**Work function and density of states near the Fermi level in a set of films with (11-20) faces that contain carbon**

The following table gives calculated values for the work function and density of states near the Fermi level of 10 films with (11-20) faces that contain carbon. All values come from LDA calculations performed in CP2K. The atomic positions and cell shapes had been optimized beforehand with PBE.

\begin{tabular}{lrrrr}
\hline
crystal & crystal structure & film & work function (eV) & DOS within 0.2 eV of the Fermi level (states/eV per atom) \\
\hline
Zr2SnC(11-20) & P6\_3/mmc & 8.4 Å & 3.81 & 0.502 \\
Ti4CN3(11-20) & R-3m & 6.0 Å & 3.87 & 0.545 \\
Ge3C(11-20) & P3m1 & 3.6 Å & 4.32 & 0.191 \\
Ti4Al2CN(11-20) & P-3m1 & 7.6 Å & 3.37 & 0.738 \\
VSiC2(11-20) & P3m1 & 6.3 Å & 4.64 & 0.479 \\
Si3C(11-20) & P3m1 & 5.1 Å & 5.23 & 0.475 \\
Ti4InSbC2(11-20) & P-6m2 & 6.4 Å & 3.99 & 0.632 \\
TiMoC(11-20) & P3m1 & 4.5 Å & 3.80 & 0.870 \\
Zr4C3N(11-20) & R-3m & 5.0 Å & 3.76 & 0.510 \\
Si2GeC(11-20) & P3m1 & 3.5 Å & 4.61 & 0.111 \\
\hline
\end{tabular}

A larger work function is usually accompanied by a lower density of states near the Fermi level in this table. Not every crystal fits. VSiC2(11-20) has a larger work function than Ge3C(11-20) (4.64 eV against 4.32 eV), but a higher density of states near the Fermi level (0.479 states/eV per atom against 0.191 states/eV per atom).